For 15 crystals of space group P4_2/mmc, the table gives the mean nearest-neighbour distance and density as calculated with PET-OMAD-S in UPET 0.3.1. The mean atomic mass is not computed but derived from the chemical formula.

```
crystal	mean atomic mass (u)	mean nearest-neighbour distance (Å)	density (g/cm³)
AgO	61.93	2.1154	7.23
CuO	39.77	1.9278	6.19
PtTe	161.34	2.6059	10.19
Ti2AlW	76.64	2.5014	8.16
AgGeAs	85.14	2.5480	6.43
LiCuS	34.18	2.3815	4.10
SnS	75.38	2.6568	5.01
AlWMo2	100.68	2.5294	11.15
Ta2AlW	143.18	2.6129	14.52
SrAgAs	90.14	2.6452	4.86
AgPbAs	130.00	2.6304	7.85
CuS	47.80	2.2587	4.61
YScGaAu	100.14	2.9849	8.12
LiO	11.47	1.8958	1.80
TiH	24.44	1.8515	4.16
```

As a tendency, a higher mean atomic mass is found together with a higher density. Compared with SrAgAs, AgO has the higher density (7.23 g/cm³ against 4.86 g/cm³), yet its mean atomic mass is lower, at 61.93 u against 90.14 u.

SrAgAs has the heavier atoms but also the larger volume per atom, 30.784 Å³ compared with 14.220 Å³ for AgO. This is why it is less dense than AgO. Ti2AlW is a further exception: its density is higher than that of AgPbAs (8.16 g/cm³ vs. 7.85 g/cm³), yet its mean atomic mass is lower than that of AgPbAs (76.64 u vs. 130.00 u). With a volume per atom of 27.515 Å³ against 15.594 Å³ for Ti2AlW, AgPbAs has the lower density even though its atoms are heavier. Ta2AlW has the highest density in the table (14.52 g/cm³), and LiO has the lowest density (1.80 g/cm³). Averaged over the 3 crystals that contain aluminium, the density is 11.28 g/cm³. The remaining crystals average 5.88 g/cm³.